UPET 0.3.1 was used with PET-OMAD-S+D3(BJ) to calculate density and mean nearest-neighbour distance. The calculations cover 12 crystals that contain fluorine. The table below gives the results. Mean atomic masses are taken from the chemical formulas. They are not outputs of the calculations.

| crystal | structure | density (g/cm³) | mean nearest-neighbour distance (Å) | mean atomic mass (u) |
|---|---|---|---|---|
| KF | rock salt | 2.7 | 2.615 | 29.0 |
| LiF | rock salt | 2.8 | 1.977 | 13.0 |
| NaF | rock salt | 2.9 | 2.289 | 21.0 |
| SeF4 | P2_12_12_1 | 3.2 | 1.776 | 31.0 |
| TiBr2F2 | Cmmm | 3.5 | 2.108 | 49.1 |
| Na3TeF | Pm-3m | 3.7 | 2.475 | 43.1 |
| CsKNiF6 | F-43m | 3.8 | 2.055 | 38.3 |
| CsAsF6 | R-3m | 3.9 | 1.957 | 40.2 |
| BaCa2F6 | P-3m1 | 4.1 | 2.350 | 36.8 |
| BaF2 | fluorite | 5.1 | 2.649 | 58.4 |
| ZnCdF4 | Cmmm | 5.3 | 2.053 | 42.3 |
| PbF4 | I4/mmm | 6.4 | 2.053 | 56.6 |

For PbF4, the density is 6.4 g/cm³. No other crystal in the table reaches this value. At the other end, KF has the lowest density, 2.7 g/cm³. The density and the mean atomic mass mostly rise together. Where the density is higher, the mean atomic mass is usually higher too. The tendency does not hold for every pair. For BaCa2F6, the density is higher than for TiBr2F2 (4.1 g/cm³ and 3.5 g/cm³), but the mean atomic mass is lower (36.8 u and 49.1 u). The volume per atom of TiBr2F2 is 23.3 Å³. For BaCa2F6 it is 15.0 Å³. This difference makes TiBr2F2 the less dense crystal, even though its atoms are heavier. The series LiF 2.8 g/cm³, NaF 2.9 g/cm³, KF 2.7 g/cm³ replaces one element by the next one down its group. The density does not change in one direction along it.